## Computed elastic constant C12, density and Young's modulus of crystals that contain nickel

Each row holds one of 11 crystals that contain nickel. The columns give the elastic constant C12, density and Young's modulus, calculated with PBEsol in VASP.

| crystal | C12 (GPa) | density (g/cm³) | Young's modulus (GPa) |
|---|---|---|---|
| HfNiSi4 (R-3m) | 110.23 | 6.35 | 185.2 |
| NiRuSi2 (P4/mmm) | 176.87 | 7.69 | 218.8 |
| Ti3Ni2 (P-3m1) | 125.59 | 5.86 | 90.3 |
| Mg3Ni (Cu3Au type) | 52.45 | 3.17 | 80.6 |
| Cs2NiF6 (Fm-3m) | 14.39 | 4.24 | 20.1 |
| ScNiSb (half-Heusler) | 63.81 | 6.81 | 180.2 |
| FeCoNi (I4mm) | 116.18 | 9.02 | 213.4 |
| Zn3Ni (Cu3Au type) | 120.44 | 8.48 | 130.9 |
| Fe3NiN (Pm-3m) | 88.64 | 7.80 | 192.6 |
| FeNiPt (P3m1) | 156.30 | 13.60 | 261.4 |
| CdNi3N (Pm-3m) | 151.40 | 9.14 | 210.7 |

- A higher Young's modulus tends to go with a higher density. The rule does not hold for every pair.
- HfNiSi4 and Zn3Ni form an exception. The Young's modulus of HfNiSi4 is 185.2 GPa, against 130.9 GPa for Zn3Ni. The density of HfNiSi4 is 6.35 g/cm³, which is lower than the 8.48 g/cm³ of Zn3Ni.
- A mean density of 10.14 g/cm³ holds for the 3 crystals that contain iron. The remaining crystals give a mean of 6.47 g/cm³.